Below are Young's modulus, Debye temperature and band gap of 12 crystals that contain potassium, calculated with PBEsol using VASP.

| crystal | Young's modulus (GPa) | elastic Debye temperature (K) | band gap (eV) |
|---|---|---|---|
| K2PtI3Br (Amm2) | 14.3 | 109 | 1.1 |
| K2HI (P4/mmm) | 17.8 | 173 | 2.9 |
| K3P (P6_3/mmc) | 18.3 | 203 | 0.2 |
| K4TeSe (P4/mmm) | 19.8 | 170 | 2.0 |
| CsKH2 (P4/mmm) | 20.6 | 196 | 1.8 |
| RbKWCl6 (F-43m) | 20.7 | 165 | 0.0 |
| KNaPdH4 (I-4m2) | 21.2 | 234 | 2.3 |
| CsK3Au4 (Im-3m) | 23.5 | 122 | 0.0 |
| K4Mg4Sb3As (I4mm) | 39.6 | 238 | 1.2 |
| KMnCuS2 (I-4m2) | 50.9 | 283 | 0.2 |
| KCaF3 (cubic perovskite) | 68.7 | 410 | 6.2 |
| K2SrSb2O7 (I4/mmm) | 137.1 | 448 | 0.5 |

The Debye temperature and the Young's modulus tend to move together: higher Debye temperature, higher Young's modulus. Compare K3P and CsK3Au4: the Debye temperature of K3P is higher (203 K against 122 K), while its Young's modulus is lower (18.3 GPa against 23.5 GPa).